Calculated band gaps for crystals that contain strontium

I calculated the band gaps of 6 crystals that contain strontium with PBE. The program used was ABINIT. The results are collected in the table. Before these calculations, all structures were relaxed with LDA. Unlike the other values, the mean atomic mass is not a result of the calculations. It is taken from the formula.

| crystal | mean atomic mass (u) | band gap (eV) |
|---|---|---|
| SrSi6 (Cmcm) | 36.6 | 0.0 |
| Sr2ZrRuO6 (P4/mbm) | 46.4 | 0.0 |
| BaSrSi12 (Amm2) | 40.1 | 0.0 |
| Sr2NbAlO6 (P4/mmm) | 39.1 | 0.6 |
| Sr2MgWO6 (I4/m) | 47.9 | 3.1 |
| Sr2HfSnO6 (P4/mmm) | 56.8 | 4.0 |

Most crystals with a higher mean atomic mass also show a larger band gap. This does not have to hold for every pair. One exception can be seen when Sr2ZrRuO6 is compared with Sr2NbAlO6. Sr2ZrRuO6 has the higher mean atomic mass, 46.4 u against 39.1 u. But its band gap is smaller, 0.0 eV against 0.6 eV.